### Table of calculated elastic constant C13 and Young's modulus for crystals that contain indium

We calculated the elastic constant C13 and Young's modulus of 9 crystals that contain indium using MACE-MPA-0 as implemented in MACE, and the results are collected in the following table.

```
crystal      structure  C13 (GPa)  Young's modulus (GPa)
ScAlInN3          P3m1      102.0                  278.7
ScGa2InO6        P-3m1      120.1                  194.4
YAlGaInO6           R3       74.2                  193.1
LiMg2In2Ir3      P-4m2      104.4                  128.4
AlGa4InP6           R3       44.4                  103.8
AlIn2P3           P3m1       45.6                   87.2
In4As3P          I-42m       48.7                   60.8
GaInS3             R32       49.6                   58.4
AlGaIn2Sb4        P3m1       24.6                   54.1
```

- The elastic constant C13 and the Young's modulus tend to increase together, so that crystals whose elastic constant C13 is higher mostly show a higher Young's modulus.
- Not all pairs follow the trend. For GaInS3, the elastic constant C13 is higher than for AlGa4InP6 (49.6 GPa against 44.4 GPa), while the Young's modulus of GaInS3 (58.4 GPa) is lower than that of AlGa4InP6 (103.8 GPa).
- Of all entries, ScAlInN3 shows the highest Young's modulus, 278.7 GPa, and AlGaIn2Sb4 the lowest, 54.1 GPa.
- The 3 crystals that contain phosphorus have a mean Young's modulus of 83.9 GPa, while the remaining ones average 151.2 GPa.